The rows hold 10 sulfur-doped crystals. Their maximum gap near the Fermi level, distance to the site's neighbours and change in volume per atom are calculated values, obtained with r2SCAN in the unnamed code.

| crystal | crystal structure | defect | max. gap near the Fermi level (eV) | mean distance to neighbours (Å) | change in volume (%) |
|---|---|---|---|---|---|
| LaCuO2 | R-3m | S-doped, cell of 32 atoms | 2.57 | 1.997 | 3.1 |
| Mg2GeO4 | spinel | S-doped, cell of 56 atoms | 2.94 | 2.094 | 2.7 |
| YVO4 | I4_1/a | S-doped, cell of 24 atoms | 1.89 | 2.140 | 4.8 |
| K2PtCl4 | P4/mmm | S-doped, cell of 28 atoms | 1.05 | 2.208 | 0.6 |
| AlAgO2 | Pna2_1 | S-doped, cell of 32 atoms | 0.94 | 2.249 | 3.5 |
| Ba2LaRuO6 | R-3 | S-doped, cell of 30 atoms | 0.88 | 2.345 | 3.4 |
| Ga2AsP | Pm | S-doped, cell of 24 atoms | 1.03 | 2.467 | 0.3 |
| Al3As2P | P3m1 | S-doped, cell of 24 atoms | 1.44 | 2.470 | −0.5 |
| CdAs2 | I4_122 | S-doped, cell of 24 atoms | 0.48 | 2.598 | 0.6 |
| Y3BiO3 | C2/m | S-doped, cell of 28 atoms | 0.49 | 2.690 | 3.2 |

At the top for maximum gap near the Fermi level stands S-doped Mg2GeO4, with 2.94 eV. At the bottom stands S-doped CdAs2, with 0.48 eV. Distance to the site's neighbours and maximum gap near the Fermi level run in opposite directions, as a rule. A larger distance to the site's neighbours mostly comes with a smaller maximum gap near the Fermi level. One exception is S-doped Al3As2P. Its distance to the site's neighbours is larger than that of S-doped AlAgO2, 2.470 Å against 2.249 Å. Yet its maximum gap near the Fermi level is larger, 1.44 eV against 0.94 eV.